### Gallium vacancies compared by maximum atomic spin moment and gap between filled and empty levels

Below are 6 gallium vacancies with their maximum atomic spin moment and gap between filled and empty levels, all computed with PBE+D3(BJ) using VASP 6.6.1.

```
crystal    crystal structure                        defect  max. spin moment of an atom (μB)  gap between filled and empty levels (eV)
GaInS2                 P-6m2  Ga vacancy, cell of 31 atoms                             0.075                                     0.000
GaS                 P6_3/mmc  Ga vacancy, cell of 31 atoms                             0.095                                     0.000
GaIn3Se3S               P3m1  Ga vacancy, cell of 31 atoms                             0.080                                     0.000
GaBPN                  P-6m2  Ga vacancy, cell of 35 atoms                             0.567                                     0.018
NbGaSe2S2                 Pm  Ga vacancy, cell of 23 atoms                             0.175                                     0.046
GaSBr                   Pmmn  Ga vacancy, cell of 23 atoms                             0.200                                     0.176
```

The maximum atomic spin moment is largest for the Ga vacancy in GaBPN (0.567 μB) and smallest for the Ga vacancy in GaInS2 (0.075 μB). On the whole, the gap between filled and empty levels is larger for crystals whose maximum atomic spin moment is larger. Not every pair fits. Although the maximum atomic spin moment of the Ga vacancy in GaBPN is larger than that of the Ga vacancy in NbGaSe2S2 (0.567 μB, 0.175 μB), its gap between filled and empty levels, 0.018 eV, is smaller than the 0.046 eV of the Ga vacancy in NbGaSe2S2.